### Density of states near the Fermi level and mean nearest-neighbour distance of crystals of space group R-3m

Below are 13 crystals of space group R-3m with their density of states near the Fermi level and mean nearest-neighbour distance, each calculated with PBEsol using VASP 6.6.1.

| crystal | DOS within 0.2 eV of the Fermi level (states/eV per atom) | mean nearest-neighbour distance (Å) |
|---|---|---|
| Zr2Ti2VN5 | 0.5 | 2.1479 |
| La2BiSb | 0.2 | 3.2409 |
| La2GaAu4Sb | 0.4 | 2.9031 |
| Ni3Sn2O2 | 0.4 | 2.0974 |
| NiSn | 0.7 | 2.6381 |
| TiMo4 | 0.9 | 2.6549 |
| InFe2O4 | 0.5 | 1.9984 |
| ZrNb3C4 | 0.3 | 2.2410 |
| ScAlGeO | 0.1 | 2.1165 |
| Zr3NbC4 | 0.3 | 2.2932 |
| HfTiO2 | 0.6 | 2.1736 |
| Sc3BN4 | 0.0 | 2.1128 |
| VGaO2 | 0.6 | 2.0027 |

The density of states near the Fermi level does not follow the mean nearest-neighbour distance in any clear way here. For Zr2Ti2VN5 and ScAlGeO, the mean nearest-neighbour distance is close (2.1479 Å, 2.1165 Å), while the density of states near the Fermi level is not (0.5 states/eV per atom, 0.1 states/eV per atom).

Averaged over the 3 crystals that contain titanium, the density of states near the Fermi level is 0.7 states/eV per atom. The remaining crystals average 0.3 states/eV per atom. The density of states near the Fermi level is highest for TiMo4 (0.9 states/eV per atom) and lowest for Sc3BN4 (0.0 states/eV per atom).